Mean nearest-neighbour distance and surface energy computed for films with (101) faces that contain oxygen

I calculated the mean nearest-neighbour distance and surface energy of 12 films with (101) faces that contain oxygen with SevenNet-l3i5, using SevenNet, and the values are collected in the table below.

```
crystal,crystal structure,film,mean nearest-neighbour distance (Å),surface energy (J/m²)
Bi2TeO2(101),I4/mmm,7.6 Å,2.4086,0.31
Bi2SeO2(101),I4/mmm,7.4 Å,2.3493,0.37
La2TeO2(101),I4/mmm,3.9 Å,2.4377,0.57
Ba3In2O6(101),I4/mmm,4.1 Å,2.2643,0.59
CuO(101),P4_2/mmc,10.2 Å,1.8907,0.60
Nd2SbO2(101),I4/mmm,3.8 Å,2.4316,0.69
Ca3Cu2Cl2O4(101),I4/mmm,11.4 Å,2.2325,0.75
HfTaO4(101),P4/mmm,8.6 Å,2.0777,0.93
MgTaNbO6(101),P-42_1m,8.4 Å,1.9223,0.98
TiO2(101),P4_2/mnm,7.4 Å,1.8573,1.02
HfO2(101),P4_2/nmc,14.6 Å,2.0562,1.08
SnO2(101),rutile,8.0 Å,2.0537,1.42
```

As far as I can see, surface energy tends to drop as mean nearest-neighbour distance rises in this set. One case that goes against this is HfTaO4(101) and CuO(101): HfTaO4(101) has the larger mean nearest-neighbour distance of the two (2.0777 Å against 1.8907 Å), yet its surface energy of 0.93 J/m² is higher than the 0.60 J/m² of CuO(101). The spread in surface energy is set by SnO2(101), at 1.42 J/m², and Bi2TeO2(101), at 0.31 J/m².